The mean nearest-neighbour distance and electron mean free path at 300 K of crystals that contain niobium

For 19 crystals that contain niobium, the following table gives the mean nearest-neighbour distance and electron mean free path at 300 K as calculated with r2SCAN in the unnamed plane-wave code. The mean atomic mass is fixed by the formula, so it is not a calculated result like the rest.

```
crystal           structure  mean nearest-neighbour distance (Å)  electron mean free path at 300 K (nm)  mean atomic mass (u)
TaNb3                 Fm-3m                                2.861                                   2.56                 114.9
ZrNbMo2             Heusler                                2.833                                   4.78                  94.0
TaNbW2                F-43m                                2.792                                  10.30                 160.4
Ti2NbGe6               C222                                2.662                                   9.73                  69.4
Nb2Al3Ir           P6_3/mmc                                2.615                                   4.70                  76.5
TaNbSi                 Fmmm                                2.604                                   4.85                 100.6
Nb2Al3Ni           P6_3/mmc                                2.571                                  15.56                  54.2
NbW2Si6                C222                                2.546                                   8.24                  69.9
NbV2Si6                C222                                2.489                                   5.51                  40.4
Nb2SiC                P-6m2                                2.370                                   3.75                  56.5
Nb2AlC             P6_3/mmc                                2.355                                   9.02                  56.2
Zr3NbC4                Cmmm                                2.303                                   7.71                  51.8
HfNbN2                P-6m2                                2.226                                   4.40                  74.9
TaNb4C2N3             P-6m2                                2.224                                   4.65                  61.9
BaNbO3     cubic perovskite                                2.220                                  15.40                  55.6
TiTaNbC3               Imm2                                2.195                                   5.05                  59.6
TiTaNbN3               Amm2                                2.191                                   4.21                  60.6
Nb2W2CN3               P3m1                                2.173                                   6.55                  75.9
Ta2NbCN2               Amm2                                2.099                                   8.61                  82.5
```

The electron mean free path at 300 K does not follow the mean atomic mass in any obvious way across this set of crystals. Of all the crystals in the table, Nb2Al3Ni has the longest electron mean free path at 300 K at 15.56 nm, while TaNb3 has the shortest electron mean free path at 300 K at 2.56 nm. Nb2SiC and Nb2AlC are almost twins in mean atomic mass (56.5 u and 56.2 u) but not in electron mean free path at 300 K, where they reach 3.75 nm and 9.02 nm.

Calculations of this kind do not tell us whether all of these crystals can actually be made. Some of them exist only on paper.